Table: volume per atom, Young's modulus and elastic constant C33 of crystals of 5 elements

We ran PET-MAD-S 1.6+D3(BJ) calculations in UPET 0.3.1 for 6 crystals of 5 elements. The table gives the resulting volume per atom, Young's modulus and elastic constant C33 for each of them.

| crystal | structure | volume per atom (Å³) | Young's modulus (GPa) | C33 (GPa) |
|---|---|---|---|---|
| Al2AsPSe4S4 | P-4 | 26.287 | 22.87 | 16.85 |
| Ti2PdPtSiGe | P-4m2 | 16.789 | 170.30 | 219.43 |
| NaLiTiMoO6 | R3 | 10.700 | 98.02 | 194.71 |
| BaSrCa2N2Cl2 | R3m | 21.618 | 89.42 | 106.95 |
| NaLiHfMoO6 | R3 | 11.390 | 146.07 | 194.36 |
| NaLiZrMoO6 | R3 | 11.521 | 129.43 | 180.49 |

Of all crystals here, Al2AsPSe4S4 comes out with the lowest elastic constant C33, 16.85 GPa. At the other end is Ti2PdPtSiGe, with 219.43 GPa. In most cases, the crystal with the higher Young's modulus also has the higher elastic constant C33. NaLiHfMoO6 and NaLiTiMoO6 go against this tendency. With a Young's modulus of 146.07 GPa, NaLiHfMoO6 is above NaLiTiMoO6 (98.02 GPa), while the elastic constant C33 of NaLiHfMoO6, 194.36 GPa, is lower than that of NaLiTiMoO6, 194.71 GPa. Averaged over the 3 crystals that contain molybdenum, the elastic constant C33 is 189.85 GPa. For the remaining crystals the mean is 114.41 GPa. Stepping down the group in NaLiTiMoO6 194.71 GPa, NaLiZrMoO6 180.49 GPa, NaLiHfMoO6 194.36 GPa, the elastic constant C33 goes up at some steps and down at others.